We calculated the minimum direct gaps of 8 crystals that contain oxygen with PBE, using Quantum ESPRESSO, and collected the results in the table below. The geometries used here had been relaxed with r2SCAN first. Mean atomic masses were taken from the formulas rather than calculated.

| crystal | structure | mean atomic mass (u) | minimum direct gap (eV) |
|---|---|---|---|
| BaSr2Ti3O9 | P4/mmm | 40.0 | 2.16 |
| NaLaO2 | R-3m | 48.5 | 4.44 |
| Mg2HfTiO6 | Fm-3m | 37.1 | 1.24 |
| Zr3SiO8 | P-43m | 35.8 | 3.96 |
| VPb2Se2ClO8 | P2_1 | 56.2 | 1.45 |
| PbSO3 | P2_1/m | 57.5 | 3.31 |
| MgZnO2 | P-6m2 | 30.4 | 2.07 |
| HfTiO4 | P4/nbm | 48.4 | 3.06 |

By minimum direct gap, NaLaO2 comes out on top with 4.44 eV and Mg2HfTiO6 at the bottom with 1.24 eV. Knowing the minimum direct gap of a crystal in this table says little about its mean atomic mass.